### Calculated longitudinal speed of sound and elastic constant C33 of crystals that contain silicon

The following table holds calculated longitudinal speed of sound and elastic constant C33 for 14 crystals that contain silicon. MACE 0.3.16 was used with MACE-MPA-0 for all of them.

| crystal | structure | longitudinal speed of sound (km/s) | C33 (GPa) |
|---|---|---|---|
| K2Si2Pb2O7 | P-3 | 3.8 | 73 |
| ZrTaSiC | R3m | 4.8 | 121 |
| ZrHfSiGeS8 | I-4 | 5.4 | 150 |
| Si7Ge3 | R3m | 6.7 | 165 |
| MnCo3Si3Pb | R3 | 4.7 | 172 |
| HfSiS4 | I4_1/amd | 5.2 | 182 |
| Si11Sn | P3m1 | 7.1 | 184 |
| Ru4Si3Pb | R3 | 5.1 | 195 |
| Ti3Co3SiGe2 | P-6 | 6.4 | 250 |
| Co3Pt2Si10 | C2/m | 5.9 | 256 |
| CoWSi2Ge2 | P4/mmm | 5.7 | 305 |
| TaNb3SiC3 | P3m1 | 7.0 | 335 |
| Ru8Si7Ge | R3 | 6.3 | 368 |
| Si7GeC8 | R3m | 10.8 | 503 |

Crystals with a higher longitudinal speed of sound mostly have a higher elastic constant C33 as well. The tendency does not hold for Si7Ge3 and Ru4Si3Pb. The longitudinal speed of sound of Si7Ge3 is 6.7 km/s, that of Ru4Si3Pb is 5.1 km/s. The elastic constant C33 of Si7Ge3 is 165 GPa, that of Ru4Si3Pb is 195 GPa, so it is lower for Si7Ge3. Si11Sn and CoWSi2Ge2 are another exception. Si11Sn has the higher longitudinal speed of sound, with 7.1 km/s against 5.7 km/s. Yet its elastic constant C33 of 184 GPa is lower than that of CoWSi2Ge2, which is 305 GPa.